### Calculated outward shift of the neighbours, maximum shift of a host atom, defect formation energy and density of states near the Fermi level for point defects in crystals that contain sulfur

This table holds calculated values of outward shift of the neighbours, maximum shift of a host atom, defect formation energy and density of states near the Fermi level for 8 point defects in crystals that contain sulfur. The calculations used PBE and were run in Quantum ESPRESSO.

```
crystal   crystal structure                                     defect  mean outward shift of neighbours (Å)  max. shift of a host atom (Å)  defect formation energy (eV)  DOS within 0.4 eV of the Fermi level (states/eV per atom)
V3S4                 P6_3/m  S vacancy (6-fold site), cell of 27 atoms                                 0.045                           0.07                           2.4                                                        0.6
Cr2CuS4              spinel               Cu vacancy, cell of 27 atoms                                -0.048                           0.10                           1.2                                                        0.4
CuS2                   Pa-3               Cu vacancy, cell of 23 atoms                                 0.087                           0.10                           0.6                                                        0.5
TiCrS4                 Cmmm               Cr vacancy, cell of 23 atoms                                 0.104                           0.18                           4.0                                                        0.5
In2SN                  R-3m          S-on-N antisite, cell of 28 atoms                                 0.218                           0.23                          -1.0                                                        0.3
CuRh2S4              spinel                S vacancy, cell of 27 atoms                                 0.167                           0.50                           1.7                                                        0.5
CuS                P6_3/mmc  S vacancy (5-fold site), cell of 35 atoms                                -0.460                           0.60                           2.6                                                        0.4
TiSnSeS3               Ima2               Sn vacancy, cell of 23 atoms                                -0.330                           2.14                           2.3                                                        0.2
```

In most pairs of crystals, the one with the higher density of states near the Fermi level has the smaller maximum shift of a host atom. An exception appears between the S vacancy in CuRh2S4 (density of states near the Fermi level 0.5 states/eV per atom, maximum shift of a host atom 0.50 Å) and the Cu vacancy in Cr2CuS4 (density of states near the Fermi level 0.4 states/eV per atom, maximum shift of a host atom 0.10 Å). The density of states near the Fermi level is higher for the S vacancy in CuRh2S4, but its maximum shift of a host atom is larger. At the top of the maximum shift of a host atom range stands the Sn vacancy in TiSnSeS3 with 2.14 Å. At the bottom stands the S vacancy in V3S4 with 0.07 Å. Each defect is neutral, and its energy assumes atoms are exchanged with the pure elements.